Calculated maximum atomic spin moment and maximum gap near the Fermi level of point defects in crystals that contain gallium

Using Quantum ESPRESSO 7.5 with PBE, the maximum atomic spin moment and maximum gap near the Fermi level were calculated for 12 point defects in crystals that contain gallium, and the table below gives the values.

| crystal | crystal structure | defect | max. spin moment of an atom (μB) | max. gap near the Fermi level (eV) |
|---|---|---|---|---|
| GaFeO3 | R32 | In-doped, cell of 40 atoms | 3.803 | 0.3 |
| GaN | wurtzite | N interstitial, cell of 37 atoms | 0.238 | 0.7 |
| GaInAg2S4 | I-4 | Ag vacancy (site 2 of 2), cell of 31 atoms | 0.040 | 0.8 |
| K2NaGaP2 | Ibam | Na vacancy, cell of 23 atoms | 0.115 | 1.1 |
| ZnGa2O4 | spinel | N-doped, cell of 28 atoms | 0.438 | 1.6 |
| AlGaO3 | R32 | Pb-doped, cell of 40 atoms | 0.130 | 1.7 |
| GaAlN2 | P3m1 | Ga vacancy, cell of 35 atoms | 0.457 | 1.9 |
| NaGaSi2O6 | C2/c | 25% Sb | 0.159 | 1.9 |
| ScAlGa2O6 | R3 | Hg-doped, cell of 40 atoms | 0.131 | 2.5 |
| Al5GaN6 | Cm | 8.33% C | 0.340 | 2.8 |
| MgScGaO4 | R3m | Mg-on-Ga antisite, cell of 28 atoms | 0.240 | 3.3 |
| MgAlGaO4 | Imma | Na-doped, cell of 28 atoms | 0.194 | 3.4 |

Within this set, the maximum gap near the Fermi level and the maximum atomic spin moment do not follow each other in any clear way.